We calculate the lattice parameter a, density and isotopically pure lattice thermal conductivity at 300 K of 8 crystals with the half-Heusler structure with PET-OMat-S in UPET, and the table below gives the results. We take the mean atomic mass from the formula, not from the calculations.

```
crystal   a (Å)  density (g/cm³)  lattice thermal conductivity at 300 K, single isotopes (W/(m K))  mean atomic mass (u)
LiMgN    5.0071              2.4                                                              20.2                  15.1
NbCoSn   5.9749              8.4                                                              16.9                  90.2
ZrCoBi   6.2292              9.9                                                              16.3                 119.7
TiNiSn   5.9454              7.1                                                              14.9                  75.1
ScNiBi   6.2498              8.5                                                               9.7                 104.2
ScAuSn   6.5106              8.7                                                               8.0                 120.2
LiZnP    5.7501              3.6                                                               7.7                  34.4
NaAlSi   6.2908              2.1                                                               6.9                  26.0
```

Of all entries, ZrCoBi shows the highest density (9.9 g/cm³) and NaAlSi the lowest density (2.1 g/cm³). In most cases, a higher mean atomic mass goes with a higher density.

ScAuSn and ZrCoBi go against this tendency. The mean atomic mass of ScAuSn is higher (120.2 u against 119.7 u), yet its density is lower (8.7 g/cm³ against 9.9 g/cm³). The volume per atom of ScAuSn is 23.0 Å³, while that of ZrCoBi is 20.1 Å³. This difference outweighs the heavier atoms of ScAuSn and makes it the less dense crystal. For the remaining crystals the mean density is 5.3 g/cm³, while for the 3 that contain tin it is 8.1 g/cm³.